For 10 crystals of space group Pmmm, we report the lattice parameter a and lattice parameter b as obtained from calculations with optB88-vdW, run in VASP.

| crystal | a (Å) | b (Å) |
|---|---|---|
| ZrTaSiGe | 3.780 | 4.9207 |
| Ti2SiGe | 3.664 | 3.7637 |
| TaW2Mo | 3.207 | 4.5167 |
| TiTaW2 | 3.192 | 4.5134 |
| TaVW2 | 3.170 | 4.4772 |
| Al4CoNi2Ir | 2.921 | 5.8071 |
| Cu3SiTe | 2.893 | 4.5525 |
| Al4CoNi2Cu | 2.870 | 5.7709 |
| NiPdPt2 | 2.757 | 3.7896 |
| FeNiPt2 | 2.718 | 3.6845 |

- Among the crystals listed, the largest lattice parameter b belongs to Al4CoNi2Ir (5.8071 Å) and the smallest lattice parameter b to FeNiPt2 (3.6845 Å).
- The lattice parameters b do not follow the lattice parameters a in any clear way across this set.
- With lattice parameters a of 2.921 Å and 2.893 Å, Al4CoNi2Ir and Cu3SiTe are almost alike in this respect, yet their lattice parameters b differ clearly, at 5.8071 Å and 4.5525 Å.